Computed mean nearest-neighbour distance, surface energy and minimum direct gap across films that contain indium

This brief covers 9 films that contain indium. Their mean nearest-neighbour distance, surface energy and minimum direct gap were calculated with r2SCAN, run in VASP 6.6.1.

| crystal | crystal structure | film | mean nearest-neighbour distance (Å) | surface energy (J/m²) | minimum direct gap (eV) |
|---|---|---|---|---|---|
| GaIn2SbAs2(100) | Imm2 | 8.6 Å | 2.55 | 0.5 | 1.26 |
| GaIn3Te2Se2(100) | C2 | 12.2 Å | 2.67 | 0.1 | 0.93 |
| InCd2CuS4(100) | I-42m | 5.6 Å | 2.39 | 0.9 | 1.59 |
| Ga2In2SbAs3(010) | Cm | 10.6 Å | 2.53 | 0.5 | 0.88 |
| Ga3In2As4P(11-20) | R3m | 8.2 Å | 2.45 | 0.6 | 1.51 |
| Sc3In2N5(010) | Immm | 6.8 Å | 2.24 | 1.2 | 1.63 |
| AlIn2P2N(11-20) | P3m1 | 3.8 Å | 2.18 | 0.6 | 2.21 |
| In2SbP(11-20) | P3m1 | 6.7 Å | 2.61 | 0.5 | 1.33 |
| Ga2InAsP2(010) | Cm | 4.0 Å | 2.35 | 0.6 | 2.20 |

On the whole, the minimum direct gap falls as the mean nearest-neighbour distance rises. Compare In2SbP(11-20) with Ga2In2SbAs3(010): the mean nearest-neighbour distance is 2.61 Å against 2.53 Å, so larger for In2SbP(11-20), while the minimum direct gap of In2SbP(11-20) is larger, 1.33 eV against 0.88 eV.